The table below holds the band gap, ionisation energy and electron affinity of 13 films with (11-20) faces, obtained from PBE+D3 calculations performed in SIESTA. The structures used here were obtained from an earlier relaxation with PBEsol.

| crystal | crystal structure | film | band gap (eV) | ionisation energy (eV) | electron affinity (eV) |
|---|---|---|---|---|---|
| SrClF(11-20) | P6_3/mmc | 6.2 Å | 5.16 | 5.751 | 0.6 |
| NaLaO2(11-20) | R-3m | 5.5 Å | 2.05 | 3.046 | 1.0 |
| MgZn3HgS5(11-20) | R3m | 3.9 Å | 2.84 | 6.001 | 3.2 |
| Zn5Se2S3(11-20) | R3m | 5.8 Å | 2.81 | 6.059 | 3.2 |
| Al4GaSb3P2(11-20) | R3m | 4.2 Å | 1.61 | 5.155 | 3.5 |
| GaIn2As3(11-20) | P3m1 | 8.4 Å | 1.11 | 4.877 | 3.8 |
| AlGa4Sb5(11-20) | R3m | 8.7 Å | 0.67 | 4.441 | 3.8 |
| ZnHgTeSe(11-20) | P3m1 | 6.5 Å | 1.71 | 5.498 | 3.8 |
| GaIn3P4(11-20) | R3m | 10.2 Å | 1.09 | 5.068 | 4.0 |
| AlInCdO4(11-20) | R3m | 8.3 Å | 1.24 | 5.793 | 4.6 |
| AlGaO3(11-20) | R3c | 9.8 Å | 2.26 | 7.021 | 4.8 |
| ZnGeN2(11-20) | R3m | 9.5 Å | 0.39 | 5.212 | 4.8 |
| Ga5AsP4(11-20) | R3m | 5.8 Å | 0.35 | 5.226 | 4.9 |

Crystals with a larger electron affinity tend to have a smaller band gap. Compared with GaIn2As3(11-20), AlGaO3(11-20) has a larger electron affinity, 4.8 eV against 3.8 eV, and nevertheless a larger band gap, 2.26 eV against 1.11 eV. Likewise, AlInCdO4(11-20) combines a larger electron affinity than AlGa4Sb5(11-20) (4.6 eV vs. 3.8 eV) with a larger band gap (1.24 eV vs. 0.67 eV).